### Bulk modulus, effective hole mass, shear modulus and effective electron mass for a set of crystals that contain gallium

We report the bulk modulus, effective hole mass, shear modulus and effective electron mass of 9 crystals that contain gallium, calculated at the rVV10 level with the unnamed plane-wave code.

```json
[
  {"crystal": "GaInSeS", "structure": "P-6m2", "bulk modulus (GPa)": 30.9, "hole mass (mₑ)": 0.1, "shear modulus (GPa)": 15.95, "electron mass (mₑ)": 0.073},
  {"crystal": "GaInS2", "structure": "P6_3mc", "bulk modulus (GPa)": 32.5, "hole mass (mₑ)": 0.2, "shear modulus (GPa)": 17.26, "electron mass (mₑ)": 0.124},
  {"crystal": "Ga4TeSe2S", "structure": "Cm", "bulk modulus (GPa)": 30.2, "hole mass (mₑ)": 0.2, "shear modulus (GPa)": 17.17, "electron mass (mₑ)": 0.109},
  {"crystal": "Ga4SeS3", "structure": "Cm", "bulk modulus (GPa)": 34.0, "hole mass (mₑ)": 0.3, "shear modulus (GPa)": 19.98, "electron mass (mₑ)": 0.146},
  {"crystal": "Ga4Te3S", "structure": "Cm", "bulk modulus (GPa)": 26.9, "hole mass (mₑ)": 0.3, "shear modulus (GPa)": 15.82, "electron mass (mₑ)": 0.310},
  {"crystal": "Ga2Se2S3", "structure": "C2/m", "bulk modulus (GPa)": 25.5, "hole mass (mₑ)": 0.3, "shear modulus (GPa)": 14.36, "electron mass (mₑ)": 0.204},
  {"crystal": "GaAsP2Se6", "structure": "R3", "bulk modulus (GPa)": 23.9, "hole mass (mₑ)": 0.6, "shear modulus (GPa)": 6.87, "electron mass (mₑ)": 0.242},
  {"crystal": "Ga2SeS4", "structure": "C2/m", "bulk modulus (GPa)": 23.7, "hole mass (mₑ)": 0.7, "shear modulus (GPa)": 14.41, "electron mass (mₑ)": 0.293},
  {"crystal": "Ga2S5", "structure": "C2/m", "bulk modulus (GPa)": 24.6, "hole mass (mₑ)": 1.0, "shear modulus (GPa)": 14.65, "electron mass (mₑ)": 0.295}
]
```

We find the smallest effective electron mass for GaInSeS, 0.073 mₑ, and the largest for Ga4Te3S, 0.310 mₑ. Where the effective electron mass is larger, the effective hole mass is usually larger too. This does not hold for Ga4Te3S and GaAsP2Se6: Ga4Te3S has the larger effective electron mass (0.310 mₑ against 0.242 mₑ), but its effective hole mass is smaller (0.3 mₑ against 0.6 mₑ).